### Volume per atom and density of crystals that contain tellurium

The following table collects calculated values of the volume per atom and density for 19 crystals that contain tellurium. Each value was obtained with PBE, as implemented in GPAW 26.7.0.

| crystal | volume per atom (Å³) | density (g/cm³) |
|---|---|---|
| CdPbTe2 (P3m1) | 41.6 | 5.7 |
| MgCd3Te4 (P3m1) | 35.5 | 5.1 |
| AgInTe2 (P-4m2) | 34.7 | 5.7 |
| Pb4Te2SeS (Pmm2) | 31.9 | 7.8 |
| ZnGa2Te4 (Aem2) | 31.5 | 5.4 |
| ScGeSbTe4 (I-4m2) | 31.0 | 5.7 |
| Pb3TeSeS (Imm2) | 30.7 | 7.7 |
| ZnHgTeSe (R3m) | 29.9 | 6.6 |
| Sn3TeSe2 (I4/mmm) | 29.4 | 6.0 |
| Mg5HgTe3S3 (P3m1) | 29.0 | 3.8 |
| Sn3TeSeS (Imm2) | 28.8 | 5.7 |
| GaCuTeS (Pm) | 27.0 | 4.5 |
| GaCuBTe4 (I-4) | 26.5 | 5.9 |
| Ge6Te3Se2S (C2/m) | 24.2 | 5.8 |
| LaCoTe (half-Heusler) | 23.4 | 7.7 |
| IrTeSe (Pmn2_1) | 22.2 | 10.0 |
| Be6Te5Se (Cm) | 21.8 | 4.9 |
| WTeO2 (P4/mmm) | 19.9 | 7.2 |
| MoTeO6 (P4/mmm) | 13.7 | 4.8 |

The density and the volume per atom appear to vary independently of each other within this set. Density equals mean atomic mass over volume per atom. The mass is taken in u and the volume in Å³. The factor 1.6605 then converts the quotient to g/cm³. The volume per atom ranges from 13.7 Å³ for MoTeO6 to 41.6 Å³ for CdPbTe2.